# Lattice parameter a and shear modulus of crystals of space group P2

Listed below are 10 crystals of space group P2 with their lattice parameter a and shear modulus, all calculated with SevenNet-l3i5 using SevenNet. Whether all of these crystals can be made is not shown by the calculations. Some exist only on paper.

```
crystal        a (Å)  shear modulus (GPa)
SiGe2SnO8     4.4220               112.13
TaNbVSi6      4.7157                68.61
NbVMoSi6      4.6658                64.44
TiVSi2Ge2     4.7946                63.65
ZrHfCoNi3Si4  5.3002                55.91
SiSnPb2O8     4.8014                53.69
HfNbSi2O8     5.2659                51.16
LuYTa2O8      5.0986                46.81
SnSiO4        5.8440                17.48
ZnCd5SeS5     5.9024                16.13
```

Crystals with a higher shear modulus tend to have a smaller lattice parameter a. ZrHfCoNi3Si4 and LuYTa2O8 are one exception to this tendency: ZrHfCoNi3Si4 has the higher shear modulus (55.91 GPa against 46.81 GPa), yet its lattice parameter a is larger (5.3002 Å against 5.0986 Å). The highest shear modulus in the table belongs to SiGe2SnO8, at 112.13 GPa, and the lowest to ZnCd5SeS5, at 16.13 GPa.